The table collects PET-MAD-S 1.6 results from UPET for the maximum zone-centre phonon frequency without LO shift and elastic constant C11 of 10 crystals of space group P3m1.

| crystal | max. phonon at Γ, no LO shift (cm⁻¹) | C11 (GPa) |
|---|---|---|
| Pb2SbBr | 125.75 | 30 |
| Na3Li3Bi2 | 304.94 | 42 |
| Cu4BrCl3 | 260.56 | 71 |
| SiPbP2 | 505.82 | 93 |
| CuAgAuSn | 191.05 | 99 |
| InCuAgAu | 196.97 | 104 |
| AlGaIn4P6 | 441.86 | 118 |
| Si4GeSn | 482.97 | 133 |
| Zr2MoCN2 | 640.61 | 410 |
| TaV2CN2 | 722.99 | 586 |

A higher elastic constant C11 largely goes together with a higher maximum zone-centre phonon frequency without LO shift, though not for every pair of crystals. The tendency does not hold for CuAgAuSn and Na3Li3Bi2. With an elastic constant C11 of 99 GPa, CuAgAuSn exceeds Na3Li3Bi2 (42 GPa) in this respect, but its maximum zone-centre phonon frequency without LO shift of 191.05 cm⁻¹ is lower than that of Na3Li3Bi2, which is 304.94 cm⁻¹.

InCuAgAu and SiPbP2 form a further counterexample. Although InCuAgAu has the higher elastic constant C11 (104 GPa versus 93 GPa), it has a lower maximum zone-centre phonon frequency without LO shift, with 196.97 cm⁻¹ against 505.82 cm⁻¹ for SiPbP2. TaV2CN2 has the highest elastic constant C11 in the table (586 GPa), and Pb2SbBr has the lowest elastic constant C11 (30 GPa).